Below are 8 crystals that contain fluorine. Their minimum direct gaps come from calculations with HSE06, run in Quantum ESPRESSO 7.5. The crystal structures were relaxed beforehand with r2SCAN, a different method from the one used for these values. The mean atomic mass is not a calculated result. It follows directly from the formula of each crystal.

```
crystal           structure  minimum direct gap (eV)  mean atomic mass (u)
CaF2               fluorite                      9.6                  26.0
CsMgF3     cubic perovskite                      9.0                  42.8
MgBrF              P6_3/mmc                      5.2                  41.1
Rb2NaScF6             Fm-3m                      9.3                  35.3
BaClF                P4/nmm                      6.8                  63.9
Rb2KScF6               I4/m                      8.8                  36.9
KMgF3      cubic perovskite                      9.9                  24.1
CsCaF3     cubic perovskite                      9.1                  46.0
```

On the whole, a higher mean atomic mass goes with a smaller minimum direct gap in this table. A few crystals may not follow this. The tendency does not hold everywhere. Take CsCaF3 and MgBrF. The mean atomic mass of CsCaF3 is 46.0 u and that of MgBrF is 41.1 u, so CsCaF3 has the higher mean atomic mass. Even so, the minimum direct gap of CsCaF3 is larger than that of MgBrF, 9.1 eV compared with 5.2 eV. The minimum direct gap is largest for KMgF3 (9.9 eV) and smallest for MgBrF (5.2 eV).